# Table of densities of states near the Fermi level for crystals of space group R-3m

The table holds calculated densities of states near the Fermi level for 12 crystals of space group R-3m. The method was rev-vdW-DF2, and the program was VASP 6.6.1. The structures used here come from an earlier relaxation with PBE. Unlike the other values, the mean atomic mass follows directly from the formula.

```
crystal  mean atomic mass (u)  DOS within 0.2 eV of the Fermi level (states/eV per atom)
Ca2N                     31.4                                                      0.308
Zn6GaBi                  83.9                                                      0.335
Sr2N                     63.1                                                      0.336
GaCd6Bi                 119.1                                                      0.394
Cu5Pt                    85.5                                                      0.428
NiCu5                    62.7                                                      0.507
Hg2SeS                  128.1                                                      0.516
Ba2N                     96.2                                                      0.616
TaMoN2                   76.2                                                      0.673
NbMoN2                   54.2                                                      0.683
RuMoN2                   56.3                                                      0.733
Ti2N                     36.6                                                      0.841
```

Ti2N has the highest density of states near the Fermi level in the table, 0.841 states/eV per atom. The lowest density of states near the Fermi level belongs to Ca2N, with 0.308 states/eV per atom. Is the density of states near the Fermi level related to the mean atomic mass here? The table shows no clear link. Going down the group in Ca2N 0.308 states/eV per atom, Sr2N 0.336 states/eV per atom, Ba2N 0.616 states/eV per atom, the density of states near the Fermi level rises step by step.